**Calculated elastic constant C33 and bulk modulus for crystals of space group I4mm that contain germanium**

Using UPET and PET-OMat-S, I worked out the elastic constant C33 and bulk modulus of 9 crystals of space group I4mm that contain germanium. The results are gathered in the table. The mean atomic mass is not a result of the calculations. I read it off the formula.

```
crystal     C33 (GPa)  bulk modulus (GPa)  mean atomic mass (u)
TaW2Si3Ge3      412.6                 179                 94.53
DyCo2GeSn       160.3                 108                 94.34
NbW2Si3Ge3      391.4                 173                 84.75
SrRhGe3         111.8                  78                 81.68
VW2Si3Ge3       373.8                 175                 80.09
SrNiGe3         119.2                  73                 72.84
MgRhGe3         162.2                  82                 69.02
NaRhGe3         109.3                  70                 68.76
VSiGe           264.1                 150                 50.55
```

The bulk modulus and the elastic constant C33 largely move in step: the higher the one, the higher the other, as a rule. DyCo2GeSn and MgRhGe3 break the pattern. With 108 GPa, DyCo2GeSn has the higher bulk modulus (against 82 GPa for MgRhGe3), while its elastic constant C33 of 160.3 GPa is lower than the 162.2 GPa of MgRhGe3.